Crystals of three elements: volume per atom, electronic permittivity, minimum optical phonon frequency and band gap

The table lists the volume per atom, electronic permittivity, minimum optical phonon frequency and band gap of 10 crystals of three elements, calculated with PBE in the unnamed code.

```
crystal                    volume per atom (Å³)  electronic relative permittivity  min. optical phonon at Γ (cm⁻¹)  band gap (eV)
MgCdSe2 (P3m1)                             28.3                              5.84                               45           1.30
SrTiO3 (cubic perovskite)                  12.2                              6.29                             −138           1.84
Mg4Te3Se (P3m1)                            32.5                              5.35                               31           1.96
Al3Ga5N8 (P3m1)                            11.3                              5.38                               65           2.30
Ca3PbF8 (P4/mmm)                           14.9                              2.55                               59           4.71
AlGa5P6 (P3m1)                             20.9                              9.98                               49           1.37
HfGe5N8 (Pm)                               13.5                              5.63                               70           1.53
CaSO4 (F-43m)                              25.9                              1.84                              −30           4.97
CdPb2F6 (I4/mmm)                           16.2                              3.31                              −68           3.38
Li2PdO2 (Immm)                             10.6                              5.37                              205           1.17
```

For most crystals in the table, a higher electronic permittivity corresponds to a smaller band gap. The trend is broken by SrTiO3 and Li2PdO2. With 6.29, SrTiO3 has a higher electronic permittivity than Li2PdO2 with 5.37, but the band gap of SrTiO3 (1.84 eV) is larger than that of Li2PdO2 (1.17 eV). With 9.98, AlGa5P6 has the highest electronic permittivity in the table, while CaSO4 has the lowest, 1.84.

PBE usually gives volumes slightly larger than measured, and so densities slightly too low. Imaginary phonon frequencies appear in the table with a negative sign. Their presence shows that the structure cannot remain stable in this form.